The table lists elastic constant C13, elastic constant C12 and shear modulus for 18 crystals of space group I4/mmm, all calculated with MACE-MPA-0 in MACE 0.3.16.

| crystal | C13 (GPa) | C12 (GPa) | shear modulus (GPa) |
|---|---|---|---|
| ZrTa2N3 | 233.27 | 347 | 109.04 |
| Hf2W3N5 | 178.88 | 321 | 79.45 |
| HfTa2O6 | 174.96 | 316 | 63.04 |
| TiNb2N3 | 162.68 | 288 | 111.76 |
| Ti2VC3 | 125.29 | 221 | 199.15 |
| V7Fe | 162.51 | 192 | 65.40 |
| TaMo2 | 214.08 | 191 | 113.41 |
| Ti4TaC5 | 119.14 | 189 | 214.19 |
| Hf2MoSi6 | 95.51 | 120 | 89.32 |
| HfAl3 | 47.69 | 115 | 91.32 |
| Fe2Au3 | 122.05 | 106 | 41.15 |
| La2AsO2 | 64.70 | 88 | 36.32 |
| VCo4Si10 | 136.21 | 88 | 65.63 |
| SmHfSi | 46.96 | 69 | 39.55 |
| Sc2Ga2As3N | 50.63 | 58 | 43.63 |
| LaY3P4 | 31.19 | 31 | 56.66 |
| Sr4As2O | 26.01 | 24 | 28.78 |
| SrCaSb | 17.07 | 20 | 23.01 |

The shear modulus ranged from 23.01 GPa for SrCaSb to 214.19 GPa for Ti4TaC5. Where the shear modulus was higher, the elastic constant C12 was mostly higher too. The comparison of Ti4TaC5 with Hf2W3N5 ran the other way. With 214.19 GPa against 79.45 GPa, Ti4TaC5 had the higher shear modulus, yet its elastic constant C12 of 189 GPa was lower than the 321 GPa of Hf2W3N5. Crystals that contain titanium, 3 in all, averaged 175.03 GPa in shear modulus, against 63.05 GPa for the remaining ones.